I calculated the electron affinity and mean nearest-neighbour distance of 10 films that contain phosphorus with PBEsol, using the unnamed plane-wave code, and the table lists the results.

```
crystal               crystal structure                     film  electron affinity (eV)  mean nearest-neighbour distance (Å)
SbPO4(010)                       P2_1/m                   10.9 Å                     3.3                               1.6461
Zn7Al7P5S7N2(11-20)                   –   13 Å, N at the surface                     3.7                               2.1849
Al3GaP2N2(11-20)                   P3m1                    7.0 Å                     3.9                               2.0209
AlP(11-20)                     wurtzite                   13.5 Å                     4.1                               2.3413
Zn7Al7As2P5S7(11-20)                  –  13 Å, As at the surface                     4.1                               2.3070
ScP(11-20)                     P6_3/mmc                    3.7 Å                     4.4                               2.5062
In2TlP3(11-20)                     P3m1                    6.3 Å                     4.5                               2.5371
Ga2In3As2P3(11-20)                  R3m                    6.1 Å                     4.7                               2.4688
Be5Sn5Sb6P4(110)                      –   11 Å, P at the surface                     4.8                               2.3874
Ga3As2P(100)                       Imm2                    5.9 Å                     4.9                               2.3793
```

Of the crystals listed, In2TlP3(11-20) has the largest mean nearest-neighbour distance, 2.5371 Å, and SbPO4(010) the smallest, 1.6461 Å. I see a general tendency for the electron affinity to be larger in crystals whose mean nearest-neighbour distance is larger. ScP(11-20) has a larger mean nearest-neighbour distance than Ga3As2P(100) (2.5062 Å against 2.3793 Å), yet its electron affinity is smaller: 4.4 eV against 4.9 eV.